### Table of mean nearest-neighbour distance and formation energy for crystals of space group P4_2/mmc

Here we compare 9 crystals of space group P4_2/mmc. We calculate their mean nearest-neighbour distance and formation energy with MACE-MPA-0, using MACE. Such calculations say nothing about whether each crystal can be made. Some of the crystals listed exist only on paper.

| crystal | mean nearest-neighbour distance (Å) | formation energy (eV/atom) |
|---|---|---|
| AgSbTe2 | 3.038 | 0.000 |
| MnPtSb | 2.724 | -0.265 |
| VMn2Al | 2.506 | -0.319 |
| PtS | 2.339 | -0.427 |
| BaSrZrTiO6 | 2.183 | -3.308 |
| W3Mo | 2.597 | 0.129 |
| MnPtGe | 2.616 | -0.281 |
| BaSrTiRuO6 | 2.160 | -2.576 |
| BaSrZrHfO6 | 2.266 | -3.442 |

On the whole, the crystals with the higher formation energy also have the larger mean nearest-neighbour distance. Compare W3Mo and MnPtSb. The formation energy of W3Mo is higher, 0.129 eV/atom against -0.265 eV/atom, but its mean nearest-neighbour distance is smaller: 2.597 Å against 2.724 Å. Compare also BaSrTiRuO6 and BaSrZrHfO6: the formation energy is -2.576 eV/atom for BaSrTiRuO6 and -3.442 eV/atom for BaSrZrHfO6, so BaSrTiRuO6 has the higher formation energy. The mean nearest-neighbour distance, however, is smaller for BaSrTiRuO6 (2.160 Å) than for BaSrZrHfO6 (2.266 Å). The formation energy ranges from -3.442 eV/atom for BaSrZrHfO6 to 0.129 eV/atom for W3Mo.